**Table of crystals of space group P-4m2 that contain arsenic with c-axis lattice thermal conductivity at 300 K, Debye temperature and elastic constant C11**

We calculated the c-axis lattice thermal conductivity at 300 K, Debye temperature and elastic constant C11 of 10 crystals of space group P-4m2 that contain arsenic. The method was PBEsol. The calculations ran in VASP.

\begin{tabular}{lrrr}
\hline
crystal & c-axis lattice thermal conductivity at 300 K (W/(m K)) & elastic Debye temperature (K) & C11 (GPa) \\
\hline
In3AsP2 & 22.32 & 273.89 & 110.9 \\
Al3AsP2 & 26.34 & 469.21 & 149.1 \\
GaBAs2 & 42.32 & 445.71 & 192.3 \\
Al3InSb2As2 & 15.90 & 286.62 & 105.3 \\
B2SbAs & 192.14 & 549.17 & 266.8 \\
In4AsP3 & 26.72 & 278.76 & 112.5 \\
AlGa2InAs4 & 11.44 & 311.38 & 122.8 \\
Al2AsP & 47.23 & 442.92 & 144.9 \\
Al4AsP3 & 31.66 & 484.03 & 151.4 \\
Ga4AsP3 & 34.19 & 404.04 & 157.8 \\
\hline
\end{tabular}

- No crystal in the table has an elastic constant C11 above that of B2SbAs, which is 266.8 GPa. No crystal has one below that of Al3InSb2As2, which is 105.3 GPa.
- The elastic constant C11 and the Debye temperature tend to rise together. There may be exceptions.
- Compare GaBAs2 with Al4AsP3. GaBAs2 has an elastic constant C11 of 192.3 GPa, Al4AsP3 one of 151.4 GPa. Still, GaBAs2 has a lower Debye temperature, with 445.71 K against 484.03 K.
- Ga4AsP3 and Al3AsP2 also depart from the tendency: Ga4AsP3 has the higher elastic constant C11 (157.8 GPa against 149.1 GPa), yet its Debye temperature is lower (404.04 K against 469.21 K).
- Averaged over the 4 crystals that contain indium, the elastic constant C11 is 112.9 GPa. Averaged over the others, it is 177.1 GPa.
- The elastic constant C11 has no steady trend in the series Al4AsP3 151.4 GPa, Ga4AsP3 157.8 GPa, In4AsP3 112.5 GPa. Here one element is replaced by heavier members of its group.